We calculated the elastic constant C44, Debye temperature and Poisson's ratio of 11 crystals that contain strontium with PET-OMat-S, using UPET. The table shows the results.

```
crystal,C44 (GPa),elastic Debye temperature (K),Poisson's ratio
SrZrPd2As2 (R3m),15.87,222.61,0.35
SrMgGe (P-6m2),17.12,242.71,0.26
SrCoF6 (R-3m),19.90,274.25,0.36
SrLiTiH6 (F-43m),21.40,443.94,0.25
SrLaFe2O5 (P4/mmm),40.34,413.22,0.31
SrRuO3 (cubic perovskite),57.43,446.34,0.32
SrB6 (Pm-3m),76.81,866.59,0.19
BaSrZr2O6 (Fm-3m),79.89,539.85,0.25
Sr2TaFeO6 (P4/mmm),80.16,528.55,0.25
Sr2VGaO6 (P4/mmm),94.31,584.91,0.25
Sr2TaGaO6 (Fm-3m),95.27,506.35,0.27
```

Sr2TaGaO6 has the highest elastic constant C44 in the table, 95.27 GPa, and SrZrPd2As2 has the lowest, 15.87 GPa. The Debye temperature and the elastic constant C44 tend to rise together: a higher Debye temperature usually goes with a higher elastic constant C44.

An exception is SrB6, whose Debye temperature of 866.59 K is higher than that of Sr2TaGaO6 (506.35 K), while its elastic constant C44, 76.81 GPa, is lower than that of Sr2TaGaO6, 95.27 GPa. The Debye temperature is almost equal for SrLiTiH6 and SrRuO3, at 443.94 K and 446.34 K, while the elastic constant C44 differs clearly, at 21.40 GPa and 57.43 GPa. Taking the 6 crystals that contain oxygen separately, their mean elastic constant C44 is 74.57 GPa, compared with 30.22 GPa for the remaining crystals.